**Densities of states near the Fermi level of selected crystals that contain tungsten**

The table below lists densities of states near the Fermi level for 7 crystals that contain tungsten, calculated with MS2 in VASP. Structures were not relaxed at this level but taken from an r2SCAN relaxation. The average atomic mass column is taken from the chemical formula, not computed.

```
crystal           mean atomic mass (u)  DOS within 0.2 eV of the Fermi level (states/eV per atom)
Nb2WCN2 (I4mm)                    68.3                                                       0.41
Ti2TaWSi4 (Pmm2)                  71.6                                                       0.45
NbW3C2N2 (Pmm2)                   87.1                                                       0.23
ZrWC (P3m1)                       95.7                                                       0.44
HfTaWC3 (I4mm)                    96.6                                                       0.32
WAs2 (C2/m)                      111.2                                                       0.37
Ir2W (Cmcm)                      189.4                                                       0.55
```

Density of states near the Fermi level ranges from 0.23 states/eV per atom for NbW3C2N2 to 0.55 states/eV per atom for Ir2W. There is no discernible trend of density of states near the Fermi level with mean atomic mass among these entries. The 4 crystals that contain carbon have a mean density of states near the Fermi level of 0.35 states/eV per atom, the rest a mean of 0.46 states/eV per atom.